Calculated bulk modulus and Young's modulus of crystals of space group C2 that contain germanium

We look at the bulk modulus and Young's modulus of 9 crystals of space group C2 that contain germanium. The numbers are calculated, not measured. The method is PET-OMat-S, and the program is UPET 0.3.1. The mean atomic mass is not a calculated result. It follows directly from the formula. These results do not tell us which crystals can be made. Some of the crystals exist only on paper.

| crystal | mean atomic mass (u) | bulk modulus (GPa) | Young's modulus (GPa) |
|---|---|---|---|
| Si3GeO8 | 23.74 | 16.22 | 60.38 |
| Si5Ge7 | 54.07 | 61.63 | 114.16 |
| Al3Mo3SiGe2 | 60.24 | 162.07 | 245.31 |
| TiTaSi3Ge | 64.28 | 152.43 | 261.38 |
| W2MoSi4Ge2 | 80.14 | 191.40 | 285.95 |
| Ta3Si4Ge2 | 88.94 | 170.83 | 284.77 |
| Mg2Hg2Ge3PbAs8 | 92.14 | 47.43 | 57.21 |
| Si2Ge3Sn6Pb | 99.46 | 42.44 | 65.24 |
| SiGe3Sn6Pb2 | 114.39 | 38.55 | 54.45 |

The range of the Young's modulus runs from 54.45 GPa for SiGe3Sn6Pb2 to 285.95 GPa for W2MoSi4Ge2. The Young's modulus and the bulk modulus tend to go together. A higher Young's modulus mostly comes with a higher bulk modulus. Si3GeO8 and Mg2Hg2Ge3PbAs8 do not fit the tendency. Si3GeO8 has a higher Young's modulus (60.38 GPa, against 57.21 GPa for Mg2Hg2Ge3PbAs8). Its bulk modulus is lower all the same (16.22 GPa, against 47.43 GPa). Consider the 3 crystals that contain lead. Their Young's modulus averages 58.97 GPa. For all other crystals, the average is 208.66 GPa.